**Crystals that contain indium: calculated volume per atom and density**

For 9 crystals that contain indium, the volume per atom and density were calculated with MACE-MPA-0 in MACE. The values are collected in the following table.

| crystal | volume per atom (Å³) | density (g/cm³) |
|---|---|---|
| Sc3InN4 (C2/c) | 11.8 | 5.390 |
| YSc3AlInN6 (Pmm2) | 11.8 | 5.260 |
| In3BN4 (P3m1) | 13.7 | 6.221 |
| Nb15In (Pm-3m) | 18.4 | 8.506 |
| GaInP2 (R-3m) | 18.8 | 5.435 |
| In2SbAs (R-3m) | 26.1 | 6.794 |
| ScInSe3 (P6_3/mmc) | 27.3 | 4.821 |
| ZnIn2Se4 (I-42m) | 28.8 | 5.024 |
| AlGa2InBi2As2 (Pm) | 29.9 | 5.903 |

Within this set, the volume per atom does not follow the density in any clear way. Density is the mean atomic mass over the volume per atom. For a mass in u and a volume in Å³, the factor 1.6605 converts the quotient to g/cm³. The 3 crystals that contain scandium have a mean density of 5.157 g/cm³, while the others average 6.314 g/cm³.